Crystals of three elements: Young's modulus, entropy at 298 K and density of states near the Fermi level

This table holds calculated Young's modulus, entropy at 298 K and density of states near the Fermi level for 7 crystals of three elements. The method is PBEsol, the program VASP.

```
crystal      structure  Young's modulus (GPa)  entropy at 298 K (J/(K·mol of atoms))  DOS within 0.2 eV of the Fermi level (states/eV per atom)
TaNiSi    half-Heusler                    209                                   29.3                                                      0.715
VAlB              Cmcm                    336                                   15.5                                                      0.620
HfNi2Sn        Heusler                    150                                   39.2                                                      0.521
ZrMoC2           P-6m2                    379                                   16.6                                                      0.200
InPt5P          P4/mmm                    188                                   38.5                                                      0.188
BaZn2Si2        I4/mmm                    126                                   33.9                                                      0.185
NbAlRu2        Heusler                    324                                   25.8                                                      0.080
```

The entropy at 298 K mostly falls as the Young's modulus rises: a higher Young's modulus tends to mean a lower entropy at 298 K. Against this tendency, HfNi2Sn has a higher Young's modulus than BaZn2Si2 (150 GPa against 126 GPa) and yet a higher entropy at 298 K (39.2 J/(K·mol of atoms) against 33.9 J/(K·mol of atoms)). The highest Young's modulus in the table belongs to ZrMoC2, 379 GPa, the lowest to BaZn2Si2, 126 GPa.